# Crystals of three elements: mean nearest-neighbour distance and minimum direct gap

Each row holds one of 13 crystals of three elements. The columns give the mean nearest-neighbour distance and minimum direct gap, calculated with LDA in GPAW 26.7.0.

| crystal | structure | mean nearest-neighbour distance (Å) | minimum direct gap (eV) |
|---|---|---|---|
| Li2CN2 | I4/mmm | 1.55 | 3.41 |
| NaGaS2 | I-42d | 2.39 | 2.54 |
| LiInSe2 | I4/mcm | 2.72 | 1.19 |
| Mg2CdO3 | P-3m1 | 2.13 | 2.40 |
| WTeS | R3m | 2.50 | 1.44 |
| Si3GeC4 | P3m1 | 1.89 | 3.25 |
| Al2BiSb | R3m | 2.66 | 0.56 |
| Ba2PCl | R-3m | 3.16 | 0.83 |
| Mg2PBr | R3m | 2.47 | 0.24 |
| ZrHf3O8 | P-4m2 | 2.05 | 4.34 |
| MgZnO2 | R3m | 1.94 | 1.74 |
| LuPO4 | I4_1/amd | 1.66 | 6.12 |
| W2Te3Se | P3m1 | 2.63 | 1.00 |

A larger mean nearest-neighbour distance tends to go with a smaller minimum direct gap. The rule does not hold for every pair. LiInSe2 and Mg2PBr form an exception. The mean nearest-neighbour distance of LiInSe2 is 2.72 Å, against 2.47 Å for Mg2PBr. The minimum direct gap of LiInSe2 is 1.19 eV, which is larger than the 0.24 eV of Mg2PBr. Split the table by whether the crystals contain oxygen. The 4 that do have a mean minimum direct gap of 3.65 eV. The others average 1.61 eV. The largest value of the minimum direct gap is 6.12 eV, for LuPO4. The smallest is 0.24 eV, for Mg2PBr.